## Calculated electron affinity and minimum direct gap for films with (11-20) faces

The table below lists the electron affinity and minimum direct gap of 10 films with (11-20) faces, calculated with PBEsol in GPAW.

```
crystal          crystal structure    film  electron affinity (eV)  minimum direct gap (eV)
Ba2Li2CS(11-20)              P-6m2   8.3 Å                     2.1                    0.199
HgCdTe2(11-20)                P3m1   4.6 Å                     3.4                    1.942
Tl3AsSe3(11-20)                R3m   9.8 Å                     3.6                    1.028
Al2GaAs3(11-20)               P3m1   4.0 Å                     3.8                    1.867
InAgS2(11-20)                 P3m1   4.1 Å                     3.9                    2.172
HgTe(11-20)               wurtzite   6.9 Å                     4.0                    1.183
AlGaSbP(11-20)                 R3m   8.2 Å                     4.1                    1.185
InN(11-20)                wurtzite   3.5 Å                     4.4                    1.290
MgZnCdO3(11-20)               P3m1  10.0 Å                     4.5                    1.174
CdSnO3(11-20)                  R-3  11.0 Å                     5.8                    1.126
```

The largest electron affinity in the table was found for CdSnO3(11-20), at 5.8 eV. The smallest electron affinity was that of Ba2Li2CS(11-20), at 2.1 eV. The electron affinity did not follow the minimum direct gap in any clear way here.